**Crystals that contain lead and their calculated density and mean nearest-neighbour distance**

Listed below are the density and mean nearest-neighbour distance of 13 crystals that contain lead, as calculated in VASP 6.6.1 with PBEsol. It should be kept in mind that the mean atomic mass follows from the formula and is therefore not an outcome of the calculations.

| crystal | structure | mean atomic mass (u) | density (g/cm³) | mean nearest-neighbour distance (Å) |
|---|---|---|---|---|
| Pb6TeSe5 | P-6m2 | 147 | 6.8 | 3.00 |
| Ba2PbSb2 | Cmc2_1 | 145 | 6.3 | 3.18 |
| CdCu2Pb | Heusler | 112 | 10.5 | 2.84 |
| HgSnPb3S5 | I4mm | 110 | 7.5 | 2.76 |
| ZnPbSe2 | I4/mcm | 108 | 7.9 | 2.67 |
| MgCdPb2As4 | I-4 | 106 | 6.0 | 2.64 |
| Ge3Pb | P6_3mc | 106 | 6.6 | 2.54 |
| ZnBePb2As4 | Ama2 | 99 | 6.7 | 2.39 |
| SiGe2Pb | P3m1 | 95 | 6.1 | 2.50 |
| Zn4PbSe5 | R3m | 86 | 5.8 | 2.49 |
| Zn4Ge2SnPbAs8 | C2 | 83 | 5.7 | 2.47 |
| SnPbSO2 | P4/mmm | 78 | 7.7 | 2.31 |
| CuPbO2 | P4/mmm | 76 | 9.3 | 2.12 |

In most cases, a higher mean atomic mass is accompanied by a larger mean nearest-neighbour distance. Compared with Zn4PbSe5, ZnBePb2As4 has the higher mean atomic mass (99 u against 86 u) and nevertheless the smaller mean nearest-neighbour distance (2.39 Å against 2.49 Å), contrary to the tendency. Among these crystals, the mean nearest-neighbour distance is largest for Ba2PbSb2 (3.18 Å) and smallest for CuPbO2 (2.12 Å).

Some of the crystals considered here exist only on paper, and calculations of this kind cannot reveal which of them can be made.